This page collects 6 films with (100) faces together with their electron affinity, band gap and ionisation energy, which we calculated with PBE using Quantum ESPRESSO.

| crystal | crystal structure | film | electron affinity (eV) | band gap (eV) | ionisation energy (eV) |
|---|---|---|---|---|---|
| TiO2(100) | rutile | 13.9 Å | 5.37 | 2.224 | 7.60 |
| Zr3Ti2O10(100) | – | 9 Å, Ti at the surface | 4.32 | 1.685 | 6.00 |
| SiO2(100) | P4_2/mnm | 4.2 Å | 4.27 | 4.631 | 8.90 |
| ZnO(100) | P4_2/mnm | 5.6 Å | 4.04 | 1.403 | 5.44 |
| MgZnO2(100) | Pmn2_1 | 5.0 Å | 3.45 | 2.220 | 5.67 |
| Si5Ge(100) | Imm2 | 5.8 Å, H-capped | 3.36 | 1.479 | 4.84 |

Of all the crystals in the table, SiO2(100) has the largest band gap at 4.631 eV, while ZnO(100) has the smallest at 1.403 eV. There is a general tendency for the ionisation energy to be higher in crystals whose band gap is larger, with some exceptions. MgZnO2(100) and Zr3Ti2O10(100) break the pattern: MgZnO2(100) has the larger band gap of the two (2.220 eV versus 1.685 eV), and still its ionisation energy (5.67 eV) is lower than that of Zr3Ti2O10(100) (6.00 eV). Although the band gap of TiO2(100) (2.224 eV) is almost equal to that of MgZnO2(100) (2.220 eV), the two crystals differ markedly in ionisation energy: 7.60 eV against 5.67 eV.